This table collects calculated lattice parameter a and formation energy for 10 crystals of space group P-3m1 that contain nitrogen. All values come from PBEsol calculations carried out in SIESTA.

| crystal | a (Å) | formation energy (eV/atom) |
|---|---|---|
| Zr3CN2 | 3.2574 | -1.81 |
| Ti3CN2 | 3.0021 | -1.79 |
| TiV2MoN4 | 2.7945 | -1.45 |
| Zr3HfMo2N6 | 3.0122 | -1.43 |
| Zr3HfCr2N6 | 3.0663 | -1.43 |
| Zr3HfW2N6 | 2.9933 | -1.38 |
| Hf8Al2C3N3 | 3.2182 | -1.35 |
| TaMoN2 | 2.8698 | -1.09 |
| YIn2N3 | 3.3886 | -0.75 |
| RuMoN2 | 2.8639 | -0.27 |

In this table the highest formation energy belongs to RuMoN2 (-0.27 eV/atom) and the lowest to Zr3CN2 (-1.81 eV/atom). Sorting the crystals by lattice parameter a leaves the formation energy without any clear pattern.